This table gives the maximum zone-centre phonon frequency without LO shift and density of 13 crystals of space group R-3m that contain oxygen. Every value was computed with MACE-MPA-0 using MACE.

| crystal | max. phonon at Γ, no LO shift (cm⁻¹) | density (g/cm³) |
|---|---|---|
| VPbO2 | 403.73 | 8.01 |
| LiAg3O2 | 751.61 | 5.84 |
| Mg5Cd2O7 | 560.66 | 5.06 |
| GaIn3Cd2O8 | 590.18 | 6.60 |
| HfTaO4 | 528.82 | 11.02 |
| SrCaO2 | 428.66 | 4.19 |
| Mg6CdO7 | 593.07 | 4.31 |
| Zn2Sn3O5 | 410.18 | 6.74 |
| Ca8ZnCdO10 | 516.76 | 4.01 |
| HfVO4 | 559.26 | 8.05 |
| AlInCu2O4 | 709.39 | 5.63 |
| HfNbO4 | 531.99 | 8.62 |
| PbSb2O6 | 778.13 | 7.44 |

Between maximum zone-centre phonon frequency without LO shift and density, the table shows no evident link.